Effective hole mass, density, band gap and mean nearest-neighbour distance of crystals of space group P2_1/c

For each of 9 crystals of space group P2_1/c, the table shows the effective hole mass, density, band gap and mean nearest-neighbour distance. These figures were computed with PBEsol, using VASP 6.6.1.

```
crystal	hole mass (mₑ)	density (g/cm³)	band gap (eV)	mean nearest-neighbour distance (Å)
InAgBr4	0.960	5.3	0.682	2.66
Ba2ZrHfS6	0.337	5.1	1.000	2.63
OsSbS	0.538	10.4	1.146	2.42
SnSiO4	1.411	5.9	2.067	1.82
YScGa2O6	1.136	5.3	2.266	1.91
SrMgO4	2.514	4.1	2.611	1.74
YTaO4	3.413	7.1	2.729	2.01
HfSiO4	2.033	7.6	3.062	1.83
LiCO2	1.756	2.3	3.263	1.45
```

The band gap mostly runs against the mean nearest-neighbour distance. A larger mean nearest-neighbour distance usually comes with a smaller band gap. Compare YTaO4 with SnSiO4. With 2.01 Å against 1.82 Å, YTaO4 has the larger mean nearest-neighbour distance. Its band gap, however, is larger, at 2.729 eV against 2.067 eV. At one end of the mean nearest-neighbour distance column stands InAgBr4 with 2.66 Å. At the other end stands LiCO2 with 1.45 Å.